Calculated gap between filled and empty levels, outward shift of the neighbours and maximum shift of a host atom for point defects in crystals that contain indium

The gap between filled and empty levels, outward shift of the neighbours and maximum shift of a host atom in the following table were computed in VASP 6.6.1 with PBE+D3(BJ), for 13 point defects in crystals that contain indium.

| crystal | crystal structure | defect | gap between filled and empty levels (eV) | mean outward shift of neighbours (Å) | max. shift of a host atom (Å) |
|---|---|---|---|---|---|
| GaIn3Se4 | P3m1 | In-on-Ga antisite, cell of 32 atoms | 0.39 | 0.1 | 0.171 |
| GaIn3Se2S2 | R3m | In vacancy (next to 1 Ga and 3 S), cell of 31 atoms | 0.00 | 0.1 | 1.183 |
| InSbTeSe2 | R3m | Se-on-Sb antisite, cell of 35 atoms | 0.00 | 0.0 | 0.330 |
| LiInO2 | P4/nmm | Li-on-In antisite, +1.5% biaxial strain in the (001) plane, cell of 32 atoms | 0.00 | 0.0 | 0.131 |
| In4Se3S | P3m1 | S-on-Se antisite (site 2 of 3), cell of 32 atoms | 0.44 | 0.0 | 0.032 |
| Ga3InSe2S2 | P3m1 | S-on-Se antisite (site 2 of 2), cell of 32 atoms | 0.93 | 0.0 | 0.036 |
| In4TeSe2S | R3m | Se-on-Te antisite, cell of 32 atoms | 0.27 | 0.0 | 0.047 |
| Ga2In2Se3S | P3m1 | Se vacancy (site 3 of 3), cell of 31 atoms | 0.18 | -0.1 | 0.149 |
| In2SeS | P-6m2 | Se vacancy, cell of 31 atoms | 0.55 | -0.3 | 0.279 |
| Ga3InSe3S | P3m1 | Ga vacancy (next to 1 Ga and 3 Se), cell of 31 atoms | 0.00 | -0.3 | 1.368 |
| InTe | P6_3/mmc | Te vacancy, cell of 31 atoms | 0.03 | -0.3 | 0.361 |
| Ga3InSe4 | P3m1 | Ga vacancy (site 1 of 3), cell of 31 atoms | 0.00 | -0.4 | 0.850 |
| GaIn3TeSe3 | P3m1 | Ga vacancy, cell of 31 atoms | 0.00 | -0.5 | 1.014 |

The gap between filled and empty levels and the maximum shift of a host atom mostly move in opposite directions here: when the gap between filled and empty levels is larger, the maximum shift of a host atom tends to be smaller. This does not hold for the Te vacancy in InTe and the Li-on-In antisite in LiInO2. Although the Te vacancy in InTe has a larger gap between filled and empty levels, 0.03 eV against 0.00 eV, its maximum shift of a host atom of 0.361 Å is larger than the 0.131 Å of the Li-on-In antisite in LiInO2. Of the Se vacancy in In2SeS and the Se-on-Te antisite in In4TeSe2S, the Se vacancy in In2SeS has the larger gap between filled and empty levels, 0.55 eV to 0.27 eV, and still its maximum shift of a host atom (0.279 Å) is larger than that of the Se-on-Te antisite in In4TeSe2S (0.047 Å). So this pair breaks the tendency too. If you separate the 7 crystals that contain sulfur from the others, the mean gap between filled and empty levels comes to 0.34 eV for them and 0.07 eV for the rest.